## Iron-doped crystals, substitution energy and maximum atomic spin moment from calculation

We report calculated substitution energy and maximum atomic spin moment for 10 iron-doped crystals. Calculations used PBEsol in Quantum ESPRESSO 7.5.

| crystal | crystal structure | defect | substitution energy (eV) | max. spin moment of an atom (μB) |
|---|---|---|---|---|
| BaTiO3 | R3m | Fe-doped, cell of 35 atoms | 6.600 | 2.908 |
| MgO | wurtzite | Fe-doped, cell of 36 atoms | 4.026 | 3.176 |
| MoS2 | – | Fe-doped, sheet, cell of 36 atoms | 3.174 | 1.184 |
| CrO2 | P4_2/mnm | Fe-doped, cell of 24 atoms | 2.376 | 1.676 |
| Pt2Si | Fmmm | Fe-doped, +1.2% biaxial strain in the (110) plane, cell of 24 atoms | 1.301 | 0.716 |
| SnS2 | I4_1/amd | Fe-doped, cell of 24 atoms | 0.708 | 1.695 |
| MnS | rock salt | Fe-doped, cell of 32 atoms | 0.627 | 3.775 |
| AlRu | CsCl type | Fe-doped, cell of 32 atoms | 0.448 | 2.254 |
| Al2Cu | antifluorite | Fe-doped, cell of 24 atoms | 0.406 | 0.957 |
| Rh | fcc | Fe-doped, cell of 27 atoms | −0.146 | 2.722 |

The maximum atomic spin moment of Fe-doped MnS, 3.775 μB, is the maximum of the set. The minimum, 0.716 μB, belongs to Fe-doped Pt2Si. Within this table, substitution energy does not follow maximum atomic spin moment in any evident way.